## Density and volume per atom of crystals that contain aluminium

I used the unnamed code with PBE to calculate the density and volume per atom of 6 crystals that contain aluminium, and the table lists the results. The mean atomic mass in the table is not a result of the calculations but follows from the chemical formula.

| crystal | mean atomic mass (u) | density (g/cm³) | volume per atom (Å³) |
|---|---|---|---|
| AlIn2Sb3 (P4mm) | 104 | 4.83 | 35.65 |
| AlOs2As2 (I4/mmm) | 111 | 10.85 | 17.06 |
| AlPt (P2_13) | 111 | 12.42 | 14.85 |
| AlGaOs (I4mm) | 96 | 11.16 | 14.23 |
| Al3Ru4 (R-3m) | 69 | 8.38 | 13.73 |
| Al3Si2N3 (Pmm2) | 22 | 2.95 | 12.61 |

A higher mean atomic mass usually goes together with a larger volume per atom in this table. Compared with AlIn2Sb3, AlPt has a higher mean atomic mass, 111 u against 104 u. Its volume per atom, however, is smaller: 14.85 Å³ for AlPt and 35.65 Å³ for AlIn2Sb3. The volume per atom is largest for AlIn2Sb3 and smallest for Al3Si2N3, with values of 35.65 Å³ and 12.61 Å³.